## Band gaps in crystals that contain hafnium from calculations

I calculated the band gaps of 13 crystals that contain hafnium with PBEsol. The program used was Quantum ESPRESSO. The results are collected in the table. Before these calculations, all structures were relaxed with PBE. The calculations did not produce the mean atomic mass. It was worked out from the formula.

| crystal | structure | mean atomic mass (u) | band gap (eV) |
|---|---|---|---|
| Zr3HfS8 | P-4m2 | 59.05 | 0.789 |
| Zr2HfCN2 | P3m1 | 66.83 | 0.000 |
| HfSi2SnO8 | P-4 | 40.11 | 3.589 |
| BaSrHfNbO6 | P4/nmm | 59.23 | 0.000 |
| HfSiO4 | P2_1/c | 45.10 | 3.076 |
| BaHfAl2O6 | P4/mmm | 46.58 | 2.022 |
| HfSi2GeO8 | Pm | 36.27 | 1.912 |
| HfSnO4 | P-4m2 | 60.20 | 1.691 |
| Hf3Mn | P4/mmm | 147.60 | 0.000 |
| HfTiO4 | P-4m2 | 48.39 | 2.359 |
| HfSiO4 | P-4m2 | 45.10 | 2.218 |
| Hf2CoPt2Si4 | Imm2 | 102.05 | 0.000 |
| HfTiN2 | P4/nmm | 63.59 | 0.000 |

BaSrHfNbO6 and HfSnO4 have nearly the same mean atomic mass, 59.23 u and 60.20 u. Their band gap, however, is clearly different: 0.000 eV against 1.691 eV. Crystals with a higher mean atomic mass tend to have a smaller band gap. This is a general trend and not a strict rule.

The trend does not hold for HfTiO4 and HfSi2GeO8. HfTiO4 has a mean atomic mass of 48.39 u, while HfSi2GeO8 has 36.27 u. However, HfTiO4 has a band gap of 2.359 eV, which is larger than the 1.912 eV of HfSi2GeO8. The 8 crystals that contain oxygen have a mean band gap of 2.108 eV. The other crystals have a mean band gap of 0.158 eV.